The table lists the work function, density of states near the Fermi level, surface energy and mean nearest-neighbour distance of 15 films with (100) faces that contain gold, all calculated with PBEsol in VASP.

```
crystal          crystal structure    film  work function (eV)  DOS within 0.2 eV of the Fermi level (states/eV per atom)  surface energy (J/m²)  mean nearest-neighbour distance (Å)
Au2SnTe3(100)                 Imm2   6.8 Å                 4.7                                                      0.331                  0.265                                 2.69
TlAuSe2(100)                 I-4m2   3.7 Å                 5.4                                                      1.233                  0.269                                 2.55
K2Au3(100)                    Immm   4.8 Å                 3.5                                                      0.357                  0.485                                 2.99
BeAuSb(100)                 P6_3mc   6.5 Å                 4.5                                                      0.260                  0.523                                 2.40
Au4IN(100)                   I-4m2  14.4 Å                 4.4                                                      0.173                  0.608                                 2.19
InAu2Sb(100)                  Pmmn   8.8 Å                 4.5                                                      0.334                  0.753                                 2.75
AgAuPdSn(100)               Pmn2_1   9.4 Å                 4.7                                                      0.419                  0.902                                 2.81
Cu2AgAuSn2(100)               I4mm   8.2 Å                 4.4                                                      0.371                  0.926                                 2.62
Ag5Au4(100)                 I4/mmm   8.6 Å                 4.5                                                      0.311                  1.230                                 2.80
NdAu2Si2(100)               I4/mmm   4.3 Å                 4.2                                                      1.282                  1.249                                 2.61
ThAu2Si2(100)               I4/mmm   4.3 Å                 4.3                                                      0.527                  1.312                                 2.59
Au3Pd(100)                  I4/mmm   6.1 Å                 5.3                                                      0.377                  1.419                                 2.81
Cu5Au2(100)                   C2/m  13.1 Å                 4.9                                                      0.297                  1.455                                 2.54
CuAu(100)                     Pmmn   4.2 Å                 4.9                                                      0.349                  1.502                                 2.54
TiAu2(100)                  I4/mmm   8.5 Å                 4.4                                                      0.862                  2.035                                 2.70
```

TiAu2(100) has the highest surface energy in the table, 2.035 J/m², and Au2SnTe3(100) the lowest, 0.265 J/m². Across the table, the density of states near the Fermi level and the surface energy appear unrelated.